# Surface energy, density of states near the Fermi level and work function of films with (010) faces that contain molybdenum

This table covers 12 films with (010) faces that contain molybdenum. Their surface energy, density of states near the Fermi level and work function were calculated in VASP at the LDA level.

```
crystal,crystal structure,film,surface energy (J/m²),DOS within 0.2 eV of the Fermi level (states/eV per atom),work function (eV)
WMo4(010),Fmmm,6.6 Å,3.33,0.90,5.027
TiMo(010),Cmmm,18.4 Å,2.49,1.11,4.911
WMo2(010),Cmmm,19.8 Å,3.40,0.67,4.936
TaMo4(010),Fmmm,6.7 Å,3.21,1.02,4.987
WMoSi4(010),Cmmm,11.7 Å,2.77,0.42,4.617
NiMo2B2(010),Immm,9.0 Å,3.54,0.47,5.406
W2MoSi5Ge(010),Fmm2,6.8 Å,2.66,0.72,4.570
W3Mo(010),Cmmm,6.7 Å,3.62,0.92,5.042
TiMoSi2(010),P2_1/m,7.9 Å,2.42,0.82,4.776
NbWMo(010),Fmm2,6.7 Å,3.26,1.03,4.941
NbMo5(010),Cmmm,13.3 Å,3.21,0.71,4.795
TiTaNbMo3(010),Cmm2,9.1 Å,2.69,1.03,4.833
```

In this set, the density of states near the Fermi level is highest for TiMo(010) (1.11 states/eV per atom) and lowest for WMoSi4(010) (0.42 states/eV per atom). Here the density of states near the Fermi level does not follow the surface energy in any obvious way. W2MoSi5Ge(010) and TiTaNbMo3(010) have nearly the same surface energy (2.66 J/m² and 2.69 J/m²) but clearly different densities of states near the Fermi level (0.72 states/eV per atom and 1.03 states/eV per atom).